This table presents the volume per atom and density of 9 crystals of three elements. The values were computed with r2SCAN using GPAW 26.7.0. The column for mean atomic mass follows from the formula of each crystal and does not depend on the calculations.

| crystal | structure | mean atomic mass (u) | volume per atom (Å³) | density (g/cm³) |
|---|---|---|---|---|
| CsSnI3 | cubic perovskite | 126.46 | 47.8 | 4.4 |
| BiTeBr | P3m1 | 138.83 | 36.5 | 6.3 |
| Bi2Te2Se | R-3m | 150.43 | 34.2 | 7.3 |
| EuMg2Sb2 | P-3m1 | 88.82 | 29.5 | 5.0 |
| GaGeTe | R-3m | 89.98 | 28.7 | 5.2 |
| TiSeS | P3m1 | 52.97 | 21.7 | 4.0 |
| MoSeS | P-3m1 | 68.99 | 20.8 | 5.5 |
| Ti2AlC | P6_3/mmc | 33.68 | 13.8 | 4.0 |
| BaTiO3 | cubic perovskite | 46.64 | 12.9 | 6.0 |

At the upper end of the range of volumes per atom stands CsSnI3 with 47.8 Å³, and at the lower end BaTiO3 with 12.9 Å³. As a rule, those crystals whose mean atomic mass is higher also have a volume per atom that is larger. Not every crystal fits. Bi2Te2Se has a higher mean atomic mass than CsSnI3 (150.43 u against 126.46 u), but a smaller volume per atom (34.2 Å³ against 47.8 Å³). Those 3 crystals in the table that contain titanium average 16.1 Å³ in volume per atom, while the others average 32.9 Å³.